Band gap, electron affinity and ionisation energy for a set of films with (100) faces

The following 15 films with (100) faces were calculated with PBE+D3, using SIESTA. For each crystal the table shows the band gap, electron affinity and ionisation energy. Before these calculations, the structures were relaxed with a different method, PBEsol.

| crystal | crystal structure | film | band gap (eV) | electron affinity (eV) | ionisation energy (eV) |
|---|---|---|---|---|---|
| CdO(100) | P4_2/mnm | 9.2 Å | 0.469 | 5.06 | 5.533 |
| Ga2O3(100) | C2/m | 6.0 Å | 2.225 | 4.78 | 7.007 |
| Cd2HgF6(100) | Immm | 5.8 Å | 2.275 | 4.38 | 6.655 |
| AlGa2P3(100) | I-4m2 | 7.7 Å | 1.259 | 4.14 | 5.396 |
| MgHg4S5(100) | I-4m2 | 6.2 Å | 1.293 | 3.94 | 5.237 |
| MgCd4Se4S(100) | Imm2 | 8.5 Å | 1.795 | 3.93 | 5.724 |
| In5SbAs4(100) | I-4m2 | 8.8 Å | 0.824 | 3.82 | 4.644 |
| Al2In3As5(100) | Imm2 | 8.4 Å | 1.250 | 3.81 | 5.057 |
| AlGaInSb3(100) | Imm2 | 4.4 Å | 1.040 | 3.64 | 4.676 |
| CsPbBr3(100) | I4/mcm | 16.2 Å | 2.165 | 3.50 | 5.666 |
| Hg5Te4S(100) | Imm2 | 4.5 Å | 1.730 | 3.42 | 5.150 |
| Zn5Te4Se(100) | Imm2 | 8.5 Å | 2.241 | 2.98 | 5.218 |
| Al2O3(100) | C2/m | 11.5 Å | 4.422 | 2.55 | 6.968 |
| Sr2Ca2Bi2O(100) | Imm2 | 4.8 Å | 1.090 | 0.88 | 1.969 |
| BaSrBi(100) | Imm2 | 5.1 Å | 0.250 | 0.35 | 0.597 |

Crystals with a larger band gap mostly have a higher ionisation energy as well, though this is a tendency and not a strict rule. The trend does not hold for Al2In3As5(100) and CdO(100). The band gap is 1.250 eV for Al2In3As5(100) and 0.469 eV for CdO(100), while the ionisation energy is 5.057 eV and 5.533 eV respectively, so the ionisation energy of Al2In3As5(100) is lower. Looking at the band gap column, the largest value is 4.422 eV for Al2O3(100) and the smallest is 0.250 eV for BaSrBi(100).